Films with (110) faces: ionisation energy, minimum direct gap and electron affinity

For 12 films with (110) faces, ionisation energy, minimum direct gap and electron affinity were computed with HSEsol, using VASP, and are collected below. Relaxation of the structures was done separately, with PBE, ahead of these runs.

| crystal | crystal structure | film | ionisation energy (eV) | minimum direct gap (eV) | electron affinity (eV) |
|---|---|---|---|---|---|
| InAs(110) | zinc blende | 13.1 Å | 5.304 | 1.03 | 4.27 |
| CdSe(110) | zinc blende | 6.6 Å | 6.295 | 2.29 | 4.01 |
| InSb(110) | zinc blende | 4.7 Å | 5.275 | 1.91 | 3.64 |
| CsH(110) | CsCl type | 5.4 Å | 3.446 | 3.49 | 0.64 |
| BaCl2(110) | fluorite | 10.3 Å | 7.223 | 5.97 | 1.25 |
| GaCuSe2(110) | I-42d | 6.0 Å | 6.142 | 1.90 | 4.54 |
| CsTlI2(110) | – | 11 Å, Tl at the surface | 6.444 | 3.59 | 2.87 |
| LiGaTe2(110) | I-42d | 9.1 Å | 6.207 | 2.68 | 3.66 |
| HgTe(110) | zinc blende | 7.1 Å | 5.474 | 1.29 | 4.19 |
| InN(110) | zinc blende | 3.6 Å | 6.142 | 2.02 | 4.18 |
| ZnTe(110) | zinc blende | 13.1 Å | 5.787 | 2.35 | 3.44 |
| KI(110) | CsCl type | 12.3 Å | 5.766 | 3.94 | 1.82 |

On the whole, minimum direct gap and electron affinity move in opposite directions. Where the minimum direct gap is larger, the electron affinity is mostly smaller. Not every pair follows the tendency. The minimum direct gap of CdSe(110) is larger than that of InSb(110) (2.29 eV versus 1.91 eV), while its electron affinity of 4.01 eV is larger than the 3.64 eV of InSb(110).